Minimum direct gap and mean nearest-neighbour distance across crystals that contain gallium

The table below lists the minimum direct gap and mean nearest-neighbour distance of 15 crystals that contain gallium, calculated with PBEsol in Quantum ESPRESSO.

| crystal | structure | minimum direct gap (eV) | mean nearest-neighbour distance (Å) |
|---|---|---|---|
| GaAl3N4 | Pm-3m | 1.949 | 2.05 |
| GaIn2AsP2 | P3m1 | 0.352 | 2.47 |
| Al5GaSb2P4 | Cm | 0.615 | 2.41 |
| AlGa3In4N8 | P-4 | 0.567 | 1.99 |
| AlGaSe3 | Pmn2_1 | 0.542 | 2.37 |
| AlGaIn4P6 | P3m1 | 0.495 | 2.46 |
| AlGaIn2Sb4 | I-4 | 0.169 | 2.69 |
| TaNb3Ga4O16 | C2 | 3.295 | 1.92 |
| Ga3SbP2 | Imm2 | 0.653 | 2.40 |
| Al2GaSbP2 | P3m1 | 0.572 | 2.40 |
| AlGaInP3 | Imm2 | 1.410 | 2.40 |
| YAlGaN3 | Cm | 2.405 | 1.95 |
| ScGaN2 | P-6m2 | 0.442 | 2.04 |
| Ga2InBiO6 | R3 | 2.553 | 2.01 |
| ScGaN2 | P-3m1 | 0.939 | 2.17 |

Of all the crystals listed, AlGaIn2Sb4 comes out with the largest mean nearest-neighbour distance (2.69 Å), while TaNb3Ga4O16 has the smallest (1.92 Å). In general, where the minimum direct gap is larger, the mean nearest-neighbour distance is smaller, with some exceptions. It does not hold for Al5GaSb2P4 and ScGaN2 (P-6m2). Here the crystal with the larger minimum direct gap, Al5GaSb2P4 (0.615 eV against 0.442 eV), is also the one whose mean nearest-neighbour distance is larger (2.41 Å against 2.04 Å). AlGa3In4N8 and Al2GaSbP2 have nearly the same minimum direct gap (0.567 eV and 0.572 eV) but clearly different mean nearest-neighbour distances (1.99 Å and 2.40 Å).